Density, volume per atom and maximum zone-centre phonon frequency without LO shift of crystals that contain yttrium

The following table covers 8 crystals that contain yttrium. Their density, volume per atom and maximum zone-centre phonon frequency without LO shift are not measured values but results of MACE-MPA-0 calculations that I carried out with MACE. Not all of these crystals are necessarily possible to make, and calculations of this kind do not settle the question. Some exist only on paper.

```
crystal    structure  density (g/cm³)  volume per atom (Å³)  max. phonon at Γ, no LO shift (cm⁻¹)
Y2GaAsN4          Pm              4.9                15.964                                 559.3
YSc2TiO6      P4/mmm              4.2                12.842                                 783.1
LuYInNi2        Amm2              8.2                20.132                                 199.6
YPt3      Cu3Au type             15.7                17.770                                 180.1
Y2ZnSe4       spinel              4.8                27.668                                 214.8
YAlSi2O7        C2/m              3.8                11.341                                 985.0
YInO3            R32              5.9                14.201                                 556.3
YScMn2O6       P-3m1              4.6                12.367                                 699.0
```

At 985.0 cm⁻¹, the maximum zone-centre phonon frequency without LO shift of YAlSi2O7 is the highest in the set. The lowest maximum zone-centre phonon frequency without LO shift belongs to YPt3, with 180.1 cm⁻¹. Where one crystal has a higher density than another, its maximum zone-centre phonon frequency without LO shift is in most cases lower. Compared with Y2ZnSe4, Y2GaAsN4 has a higher density, 4.9 g/cm³ against 4.8 g/cm³. Its maximum zone-centre phonon frequency without LO shift, however, is higher: 559.3 cm⁻¹ for Y2GaAsN4 and 214.8 cm⁻¹ for Y2ZnSe4. The mean maximum zone-centre phonon frequency without LO shift is 755.9 cm⁻¹ for the 4 crystals that contain oxygen and 288.4 cm⁻¹ for the others.